Listed below are 7 crystals of space group Immm that contain silicon with their lattice parameter b, band gap and formation energy, as obtained from r2SCAN+rVV10 calculations in the unnamed code.

```
crystal      b (Å)  band gap (eV)  formation energy (eV/atom)
CoNi2Si6     5.326           0.00                     -0.4331
CoIr2Si6     5.751           0.00                     -0.4790
Ir3SiO8      6.240           0.00                     -1.3965
SnSiO4       6.368           3.13                     -2.3077
SiGeSn2O8    6.414           2.39                     -2.1025
Si3GeSn4O16  6.433           2.70                     -2.2057
SiGe3Sn4O16  6.492           2.12                     -1.9854
```

A mean band gap of 2.58 eV is obtained for the 4 crystals that contain tin, compared with 0.00 eV for the others. Crystals with a larger band gap tend to have a lower formation energy.